Calculated density of states near the Fermi level and defect formation energy of point defects in crystals that contain nitrogen

Listed below are 7 point defects in crystals that contain nitrogen together with their density of states near the Fermi level and defect formation energy. All values were calculated with PBEsol using VASP 6.6.1.

```
crystal    crystal structure                                                                                          defect  DOS within 0.4 eV of the Fermi level (states/eV per atom)  defect formation energy (eV)
Zr2Hf2CN3              P-6m2                                                               N-on-C antisite, cell of 32 atoms                                                      0.278                         −2.36
GaInAsN                  R3m                                                             As-on-Ga antisite, cell of 28 atoms                                                      0.153                          1.89
Ti4C3N                  R-3m                                                                     N vacancy, cell of 31 atoms                                                      0.234                          3.06
HfTi2CN2                  Cm  N vacancy (next to 3 Hf and 3 Ti), −1.5% biaxial strain in the (11-20) plane, cell of 23 atoms                                                      0.333                          3.09
Zr3Ti4N7                C2/m                                                       N vacancy (site 4 of 4), cell of 41 atoms                                                      0.406                          3.19
W2MoN3                   R32                                                                B interstitial, cell of 25 atoms                                                      0.431                          3.51
Zr3CN                    R32                                                               Zr interstitial, cell of 31 atoms                                                      0.540                          5.59
```

When the crystals are compared by defect formation energy, those with the higher values are mostly found to have a higher density of states near the Fermi level too. This does not hold for every pair. The As-on-Ga antisite in GaInAsN has a higher defect formation energy than the N-on-C antisite in Zr2Hf2CN3 (1.89 eV against −2.36 eV), but a lower density of states near the Fermi level (0.153 states/eV per atom against 0.278 states/eV per atom). For the Zr interstitial in Zr3CN, a defect formation energy of 5.59 eV is calculated, which is the highest in the table. The lowest defect formation energy is that of the N-on-C antisite in Zr2Hf2CN3, −2.36 eV.

The energies listed are for neutral defects. Atoms removed or added are exchanged with the pure elements.